Computed density, minimum optical phonon frequency, band gap and transverse speed of sound for crystals that contain sodium

Here are 9 crystals that contain sodium. We calculated their density, minimum optical phonon frequency, band gap and transverse speed of sound with r2SCAN, using GPAW.

```
crystal      structure  density (g/cm³)  min. optical phonon at Γ (cm⁻¹)  band gap (eV)  transverse speed of sound (km/s)
NaAlGe    half-Heusler              3.2                              244            0.6                             3.381
Na3PSe4          I-43m              3.5                               70            1.5                             1.344
NaAlTe2          I-42d              3.7                               40            2.9                             1.453
NaTiAs          P4/nmm              3.8                              124            0.0                             2.511
NaCuS           P4/nmm              3.9                               83            0.8                             2.715
NaLi5Bi2          P3m1              4.3                               39            0.9                             2.102
Na3BiSe4         I-43m              4.6                               50            0.4                             0.836
CsNa2Bi        Heusler              4.7                               56            0.7                             1.356
NaPt2      cubic Laves             12.9                               76            0.0                             2.344
```

For the transverse speed of sound, the two ends are NaAlGe at 3.381 km/s and Na3BiSe4 at 0.836 km/s. Put the transverse speed of sound next to the minimum optical phonon frequency. Mostly, when one goes up, so does the other.

But look at NaLi5Bi2 and Na3PSe4. NaLi5Bi2 has the higher transverse speed of sound, 2.102 km/s against 1.344 km/s. Yet its minimum optical phonon frequency is lower: 39 cm⁻¹ against 70 cm⁻¹. Split the table. The 3 crystals that contain bismuth have a mean transverse speed of sound of 1.431 km/s. The others have 2.291 km/s.